## A table of crystals that contain magnesium with net spin moment per atom and band gap

Here are 15 crystals that contain magnesium. We calculated their net spin moment per atom and band gap with r2SCAN+rVV10, using VASP. The geometries here were relaxed with r2SCAN first. These calculations used them as they were.

```
crystal              net moment per atom (μB)  band gap (eV)
MgMnO2 (C2/m)                            0.00           2.17
MgNiO2 (R-3m)                            0.00           2.49
MgFeO2 (C2/m)                            0.00           0.00
MgVO3 (Cmcm)                             0.20           1.73
K2MgNiF6 (P4/mmm)                        0.20           2.81
MgZn2CoF8 (P-1)                          0.25           1.94
Mg2ZnCoF8 (P-1)                          0.25           1.94
Mg3CoF8 (C2/m)                           0.25           1.94
MgCdCu2O4 (Pm)                           0.25           0.00
MgTi2O4 (spinel)                         0.27           0.00
MgMn6Ge6 (P6/mmm)                        1.07           0.00
MgMn6Ge5Sn (P-6m2)                       1.14           0.00
MgMn6Ge3Sn3 (P-6m2)                      1.23           0.00
MgMn6GeSn5 (P6mm)                        1.54           0.00
MgMn6Sn6 (P6/mmm)                        1.57           0.00
```

Put the net spin moment per atom next to the band gap. Mostly, when one goes up, the other goes down. The trend isn't perfect. Compare MgZn2CoF8 with MgFeO2. Net spin moment per atom: 0.25 μB and 0.00 μB. Band gap: 1.94 eV and 0.00 eV. So MgZn2CoF8 has the larger net spin moment per atom, but its band gap is larger. Average the net spin moment per atom over the 4 crystals that contain tin. You get 1.37 μB. Over the rest, 0.25 μB.